# Table of band gaps for crystals of three elements

The following table contains the band gaps of 9 crystals of three elements. These values were obtained by calculation with LDA, run in FLEUR MaX-R8.1. The crystal structures had been relaxed with PBEsol before these calculations were made. The mean atomic mass did not come from the calculations. It was obtained directly from the formula of each crystal. The band gaps obtained here with LDA were likely to underestimate the measured ones, as is typical for this method.

```
crystal                    band gap (eV)  mean atomic mass (u)
CaMoO3 (cubic perovskite)          0.000                 36.80
LaGaO3 (Imma)                      3.404                 51.33
GdZnTl (P6_3/mmc)                  0.000                142.34
NaAuO2 (Cmcm)                      0.993                 62.99
TiSiC2 (R3m)                       1.201                 24.99
ZrWSi2 (Pmmm)                      0.000                 82.81
NaRhO2 (R-3m)                      1.143                 39.47
V6GePb (P-6m2)                     0.000                 73.19
Li3BrCl2 (Immm)                    5.257                 28.60
```

The table showed a tendency for the band gap to be smaller in crystals where the mean atomic mass was higher. This tendency did not hold for NaAuO2 and CaMoO3. Although NaAuO2 had the higher mean atomic mass (62.99 u against 36.80 u), its band gap of 0.993 eV was larger than the 0.000 eV of CaMoO3.